# Crystals with the zinc-blende structure: band gaps

This table covers 10 crystals with the zinc-blende structure. Its columns give the band gaps. The numbers come from HSE03 calculations run in VASP. Keep in mind how the structures were prepared. They were relaxed earlier with PBEsol. The column with the mean atomic mass needs no calculation. You can get it from the formula alone.

```
crystal  band gap (eV)  mean atomic mass (u)
MgO                5.0                 20.15
BaS                3.5                 84.70
CuI                2.5                 95.22
CdS                2.0                 72.23
AlAs               2.0                 50.95
AlSb               1.7                 74.37
CdSe               1.4                 95.69
CdTe               1.4                120.00
GaSb               0.8                 95.74
PtSe               0.0                137.03
```

Which crystal has the largest band gap? The answer is MgO, with 5.0 eV. The smallest band gap is found for PtSe, with 0.0 eV. Now compare the band gap with the mean atomic mass. Crystals with a larger band gap mostly have a lower mean atomic mass. This is a tendency, not a strict rule. Not every crystal follows this trend. Compare BaS with AlAs. BaS has the larger band gap of the two, 3.5 eV against 2.0 eV. Yet its mean atomic mass is higher, 84.70 u against 50.95 u.